The following table gives the formation energy, Young's modulus and Poisson's ratio of 6 crystals that contain selenium, as calculated in VASP with r2SCAN+rVV10. Unlike the other columns, the mean atomic mass comes from the formula alone, not from the calculations.

```
crystal           formation energy (eV/atom)  Young's modulus (GPa)  mean atomic mass (u)  Poisson's ratio
Cd3Te2Se (P-3m1)                       -0.46                     72                111.90           0.3046
SnSe (rock salt)                       -0.45                     83                 98.84           0.2695
MgSnSe2 (P4/mmm)                       -0.87                     88                 75.24           0.2582
GeSeS (P3m1)                           -0.24                     61                 61.22           0.2509
GeSnTeSe (Pm)                          -0.21                     42                 99.48           0.2405
WSe2 (P6_3/mmc)                        -0.61                     91                113.93           0.2078
```

The formation energy and the Young's modulus mostly move in opposite directions. A crystal with a higher formation energy usually has a lower Young's modulus. Compare SnSe and Cd3Te2Se: the formation energy is higher for SnSe (-0.45 eV/atom as opposed to -0.46 eV/atom), yet the Young's modulus of SnSe is higher, at 83 GPa against 72 GPa. Of the crystals in the table, WSe2 has the highest Young's modulus, at 91 GPa, and GeSnTeSe has the lowest, at 42 GPa.